The following data cover 13 crystals that contain selenium. For each crystal they give the elastic constant C13 and elastic constant C33, calculated with SevenNet-l3i5+D3(BJ) in SevenNet 0.13.0.

```
crystal	C13 (GPa)	C33 (GPa)
Be3Cd3Se5S (P3m1)	43	144.26
ZnHgSeS (R3m)	43	104.61
Zn2Cd2TeSe2S (R3m)	37	89.76
CdSe (wurtzite)	37	77.22
Mg3Cd3Se5S (P3m1)	37	76.33
Sb2Se3 (R-3m)	37	57.04
In2SeS (P-6m2)	16	46.31
Zn2Al2Se5 (P-3m1)	17	44.14
GaIn3Se4 (P3m1)	12	36.02
HfSnSe3S (P3m1)	16	35.64
BiSbTeSe2 (R3m)	24	33.79
Al4TeSeS2 (P3m1)	9	31.95
Sn4SeS7 (P3m1)	11	28.08
```

- Averaged over the 4 crystals that contain cadmium, the elastic constant C13 is 38 GPa. For the rest of the table the mean is 21 GPa.
- The data show a tendency for the elastic constant C13 and the elastic constant C33 to move together. A crystal with a higher elastic constant C13 mostly has a higher elastic constant C33.
- One exception concerns BiSbTeSe2 and In2SeS. Of the two, BiSbTeSe2 has the higher elastic constant C13, at 24 GPa compared with 16 GPa. Its elastic constant C33 of 33.79 GPa is nevertheless lower than the 46.31 GPa found for In2SeS.